## Band gaps of crystals of space group Imm2 that contain arsenic

This page collects calculated band gaps for 6 crystals of space group Imm2 that contain arsenic. The calculations used WC in GPAW. The geometries come from an earlier relaxation with r2SCAN. The mean atomic mass is not a calculated result. It follows from the formula.

```
crystal     band gap (eV)  mean atomic mass (u)
Al3AsPN              0.42                  33.5
In2BAsP2             0.29                  62.9
GaB2Sb2As            0.41                  68.3
Ga2In3As5            0.00                  85.9
GaIn2As3             0.00                  87.4
GaIn2SbAs2           0.00                  95.2
```

Crystals with a larger band gap mostly have a lower mean atomic mass. GaB2Sb2As breaks the pattern when set beside In2BAsP2. Its band gap is larger (0.41 eV against 0.29 eV). Its mean atomic mass, however, is higher (68.3 u against 62.9 u).

With WC, calculated band gaps usually come out below the measured values.